## Table of density and mean nearest-neighbour distance for crystals of space group P3m1 that contain nitrogen

Calculations with SevenNet-l3i5 in SevenNet 0.13.0 gave the density and mean nearest-neighbour distance shown here for 14 crystals of space group P3m1 that contain nitrogen. Unlike the other quantities, the mean atomic mass requires no calculation beyond the formula.

| crystal | density (g/cm³) | mean atomic mass (u) | mean nearest-neighbour distance (Å) |
|---|---|---|---|
| AlB3N4 | 3.387 | 14.43 | 1.5876 |
| Al7GaN8 | 3.574 | 23.17 | 1.9084 |
| Al5InN6 | 4.032 | 27.81 | 1.9193 |
| ScGaBN3 | 4.282 | 27.92 | 1.7854 |
| AlGa2N3 | 5.078 | 34.74 | 1.9322 |
| Y2Sc3GaN6 | 5.238 | 38.87 | 2.2869 |
| AlGa4InN6 | 5.713 | 42.06 | 1.9654 |
| In2AsN | 6.049 | 79.64 | 2.3279 |
| NbCrCN | 7.079 | 42.73 | 2.0965 |
| Zr3AlMo2N6 | 7.149 | 48.05 | 2.2090 |
| ZrHfAlN3 | 8.589 | 56.45 | 2.1547 |
| HfNbCrN3 | 9.654 | 60.90 | 2.1313 |
| CrWCN | 11.424 | 65.46 | 2.0861 |
| CrW3MoN5 | 12.651 | 76.95 | 2.1417 |

Across the table, the density ranges from 3.387 g/cm³ for AlB3N4 to 12.651 g/cm³ for CrW3MoN5. Where the density is higher, the mean atomic mass is mostly higher as well.

The tendency does not hold in every case. Compare ZrHfAlN3 and In2AsN: the former has the higher density (8.589 g/cm³ against 6.049 g/cm³), but its mean atomic mass is lower (56.45 u against 79.64 u). Density is mean atomic mass over volume per atom. In2AsN has the heavier atoms, but they take up more room (21.864 Å³ against 10.914 Å³ for ZrHfAlN3), so In2AsN is less dense. Splitting the table into the 4 crystals that contain chromium and the rest gives a mean density of 10.202 g/cm³ for the first group and 5.309 g/cm³ for the second.